**Calculated volume per atom, effective hole mass and effective electron mass for crystals that contain tellurium**

Using VASP 6.6.1 with r2SCAN+rVV10, the volume per atom, effective hole mass and effective electron mass of 14 crystals that contain tellurium were calculated, and they are listed in the following table.

```
crystal             volume per atom (Å³)  hole mass (mₑ)  electron mass (mₑ)
GeBiSbTe4 (C2/m)                    31.9            0.11                0.11
Bi2Te3 (R-3m)                       35.1            0.17                0.12
Cd5TeSe4 (I-4m2)                    29.8            0.23                0.09
BeTe (zinc blende)                  22.5            0.28                0.35
B2Te3 (R-3c)                        27.3            0.34                0.21
Ge4TeSe3 (Pm)                       24.8            0.36                0.27
Sc2TeSe2 (R3m)                      25.9            0.48                0.51
Te2C (rutile)                       35.9            0.49                0.61
CdPbTeSe (P3m1)                     37.2            0.52                0.35
WMo3Te6Se2 (P3m1)                   24.4            0.67                0.78
Sn8TeO7 (Cm)                        22.5            0.82                0.59
Mo4TeS7 (R3m)                       19.2            0.89                0.70
WMoTe2S2 (P3m1)                     21.4            0.89                0.55
MoTe2 (R3m)                         25.9            1.37                0.55
```

As a tendency, the effective hole mass increases with the effective electron mass, so crystals with a larger effective electron mass mostly show a larger effective hole mass. Compared with MoTe2, WMo3Te6Se2 has a larger effective electron mass (0.78 mₑ against 0.55 mₑ) but a smaller effective hole mass (0.67 mₑ against 1.37 mₑ), which runs against the trend. Another exception is found for Te2C. With 0.61 mₑ, its effective electron mass is larger than the 0.55 mₑ of WMoTe2S2, but its effective hole mass (0.49 mₑ) is smaller than that of WMoTe2S2 (0.89 mₑ). Grouping the crystals shows that the 4 which contain molybdenum reach a mean effective electron mass of 0.65 mₑ, against 0.32 mₑ for the others. WMo3Te6Se2 has the largest effective electron mass in the table, 0.78 mₑ, and Cd5TeSe4 has the smallest, 0.09 mₑ. These calculations do not show whether all of these crystals can be made, and some of them exist only on paper.